We begin with a table of 10 single layers that contain tellurium and their mean nearest-neighbour distance, density of states near the Fermi level, energy above the bulk and work function. The values come from calculations with rVV10, carried out in the unnamed code.

```json
[
  {"crystal": "Ge2Te3", "mean nearest-neighbour distance (Å)": 2.6769, "DOS within 0.2 eV of the Fermi level (states/eV per atom)": 0.57, "energy above the bulk (J/m²)": 0.45, "work function (eV)": 5.22},
  {"crystal": "ZrHfTe2Se2", "mean nearest-neighbour distance (Å)": 2.7777, "DOS within 0.2 eV of the Fermi level (states/eV per atom)": 0.15, "energy above the bulk (J/m²)": 0.39, "work function (eV)": 5.07},
  {"crystal": "Hf2Te3S", "mean nearest-neighbour distance (Å)": 2.7297, "DOS within 0.2 eV of the Fermi level (states/eV per atom)": 0.21, "energy above the bulk (J/m²)": 0.32, "work function (eV)": 4.88},
  {"crystal": "NbWTe4", "mean nearest-neighbour distance (Å)": 2.7828, "DOS within 0.2 eV of the Fermi level (states/eV per atom)": 0.67, "energy above the bulk (J/m²)": 0.50, "work function (eV)": 5.07},
  {"crystal": "Zr2TiTe6", "mean nearest-neighbour distance (Å)": 2.8689, "DOS within 0.2 eV of the Fermi level (states/eV per atom)": 0.37, "energy above the bulk (J/m²)": 0.45, "work function (eV)": 5.00},
  {"crystal": "Zr2Te3Se", "mean nearest-neighbour distance (Å)": 2.8481, "DOS within 0.2 eV of the Fermi level (states/eV per atom)": 0.20, "energy above the bulk (J/m²)": 0.42, "work function (eV)": 5.04},
  {"crystal": "SiSnTe", "mean nearest-neighbour distance (Å)": 2.9557, "DOS within 0.2 eV of the Fermi level (states/eV per atom)": 0.46, "energy above the bulk (J/m²)": 0.54, "work function (eV)": 5.12},
  {"crystal": "Zr2TiWTe8", "mean nearest-neighbour distance (Å)": 2.8316, "DOS within 0.2 eV of the Fermi level (states/eV per atom)": 0.68, "energy above the bulk (J/m²)": 0.48, "work function (eV)": 4.82},
  {"crystal": "Ta5Te2", "mean nearest-neighbour distance (Å)": 2.9101, "DOS within 0.2 eV of the Fermi level (states/eV per atom)": 0.69, "energy above the bulk (J/m²)": 0.59, "work function (eV)": 4.01},
  {"crystal": "Si2Te", "mean nearest-neighbour distance (Å)": 2.4422, "DOS within 0.2 eV of the Fermi level (states/eV per atom)": 0.14, "energy above the bulk (J/m²)": 0.43, "work function (eV)": 4.10}
]
```

Of all the crystals listed, Ta5Te2 has the highest density of states near the Fermi level, at 0.69 states/eV per atom. The lowest density of states near the Fermi level belongs to Si2Te, at 0.14 states/eV per atom. Crystals with a higher density of states near the Fermi level tend to have a higher energy above the bulk as well. Hf2Te3S and Si2Te are one example that goes against this tendency. Hf2Te3S has the higher density of states near the Fermi level (0.21 states/eV per atom against 0.14 states/eV per atom), but its energy above the bulk is lower: 0.32 J/m² against 0.43 J/m². A further exception is Zr2TiWTe8 compared with SiSnTe: its density of states near the Fermi level is higher (0.68 states/eV per atom against 0.46 states/eV per atom), yet its energy above the bulk is lower (0.48 J/m² against 0.54 J/m²).